## Crystals of three elements compared by mean nearest-neighbour distance, Debye temperature, lattice thermal conductivity at 300 K and shear modulus

This table covers 7 crystals of three elements. Its columns give the mean nearest-neighbour distance, Debye temperature, lattice thermal conductivity at 300 K and shear modulus, computed with PET-MAD-S 1.6 using UPET 0.3.1.

| crystal | structure | mean nearest-neighbour distance (Å) | elastic Debye temperature (K) | lattice thermal conductivity at 300 K (W/(m K)) | shear modulus (GPa) |
|---|---|---|---|---|---|
| BeHgS2 | P3m1 | 2.204 | 278 | 3.8 | 29 |
| PtSnSe4 | Imma | 2.558 | 209 | 7.2 | 24 |
| Al2HgS4 | I-4 | 2.305 | 285 | 2.7 | 24 |
| Ca3AsCl3 | Pm-3m | 2.874 | 356 | 3.7 | 28 |
| BaLiBi | P-6m2 | 3.135 | 186 | 3.7 | 19 |
| Cd2SeS | P-4m2 | 2.580 | 191 | 9.3 | 15 |
| SiGe5N8 | R-3m | 1.900 | 835 | 45.4 | 181 |

Now compare the shear modulus with the Debye temperature. Crystals whose shear modulus is higher mostly have a higher Debye temperature too. This is a tendency, not a strict rule. Not every pair follows this. For BeHgS2, the shear modulus is 29 GPa, above the 24 GPa of Al2HgS4. But the Debye temperature of BeHgS2 is 278 K, which is lower than the 285 K of Al2HgS4.